### Films with (001) faces: surface energy, mean nearest-neighbour distance and density of states near the Fermi level

For 13 films with (001) faces I calculated the surface energy, mean nearest-neighbour distance and density of states near the Fermi level with LDA, using GPAW 26.7.0, and collected the results below.

| crystal | crystal structure | film | surface energy (J/m²) | mean nearest-neighbour distance (Å) | DOS within 0.2 eV of the Fermi level (states/eV per atom) |
|---|---|---|---|---|---|
| Pt(001) | fcc | 7.8 Å | 2.4 | 2.707 | 1.763 |
| RhRu2(001) | C2/c | 6.4 Å | 3.0 | 2.556 | 1.436 |
| Nb(001) | bcc | 14.7 Å | 2.7 | 2.756 | 1.153 |
| HfSi(001) | Pnma | 5.2 Å | 2.7 | 2.523 | 0.903 |
| CuSe2(001) | Pa-3 | 6.0 Å | 0.4 | 2.399 | 0.819 |
| CoB(001) | Pnma | 7.7 Å | 3.8 | 1.891 | 0.704 |
| MnSe(001) | rock salt | 12.8 Å | 0.5 | 2.507 | 0.702 |
| Al(001) | fcc | 4.0 Å | 1.2 | 2.819 | 0.501 |
| AuSn2(001) | I4/mmm | 6.5 Å | 0.4 | 2.940 | 0.498 |
| Ga2Cu(001) | P4/mmm | 5.8 Å | 1.1 | 2.590 | 0.483 |
| LiZn(001) | Fd-3m | 4.5 Å | 1.0 | 2.619 | 0.408 |
| PtGe(001) | Pnma | 12.1 Å | 1.5 | 2.463 | 0.351 |
| LiCd(001) | Fd-3m | 11.3 Å | 0.9 | 2.778 | 0.330 |

The mean nearest-neighbour distance runs from 1.891 Å for CoB(001) up to 2.940 Å for AuSn2(001). Mean nearest-neighbour distance and surface energy show no clear connection in this set of crystals.